Table of formation energy, band gap, volume per atom and density for crystals of space group Cm

The table covers 10 crystals of space group Cm. Each row gives the formation energy, band gap, volume per atom and density as calculated with PBE in VASP 6.6.1.

```
crystal,formation energy (eV/atom),band gap (eV),volume per atom (Å³),density (g/cm³)
WMo2N3,-0.348,0.000,10.134,11.41
CoNi2Pt4IrSi8,-0.622,0.000,14.073,10.13
Cd2HgO3,-0.735,0.000,17.602,7.44
Fe2BiSbO6,-1.198,0.000,14.422,6.20
B3SbAs2,0.162,0.894,15.416,5.46
In4BP5,-0.095,0.292,22.876,4.54
Mg2Zn3Te4S,-0.689,1.490,29.106,4.49
Al5InSb5As,-0.191,0.504,29.958,4.31
Al3GaB2As4P2,-0.207,0.329,19.099,3.87
Al4B3P7,-0.352,0.851,16.530,2.56
```

The band gap and the density tend to move in opposite directions in this table. B3SbAs2 and Al3GaB2As4P2 go against this: the band gap of B3SbAs2 is larger (0.894 eV against 0.329 eV), yet its density is higher (5.46 g/cm³ against 3.87 g/cm³).